### Crystals of space group Pmn2_1 that contain selenium: minimum direct gaps

The minimum direct gaps listed here for 7 crystals of space group Pmn2_1 that contain selenium are calculated values (r2SCAN+rVV10, VASP 6.6.1). Structures were relaxed beforehand with rev-vdW-DF2. The mean atomic mass is not a calculated result but follows from the formula.

| crystal | mean atomic mass (u) | minimum direct gap (eV) |
|---|---|---|
| Ge2SeS | 64.1 | 1.266 |
| GeSnSeS | 75.6 | 1.281 |
| Sn2SeS | 87.1 | 1.052 |
| GeSnSe2 | 87.3 | 0.940 |
| GePbSeS | 97.7 | 0.618 |
| Mo2Te3Se | 108.9 | 0.940 |
| SnPbSe2 | 121.0 | 0.894 |

Sorting by mean atomic mass roughly reverses the order by minimum direct gap, with smaller minimum direct gaps mostly among crystals of higher mean atomic mass. Not every pair fits. Although the mean atomic mass of GeSnSeS is higher than that of Ge2SeS (75.6 u, 64.1 u), its minimum direct gap, 1.281 eV, is larger than the 1.266 eV of Ge2SeS. GeSnSeS has the largest minimum direct gap in the table (1.281 eV), and GePbSeS has the smallest minimum direct gap (0.618 eV).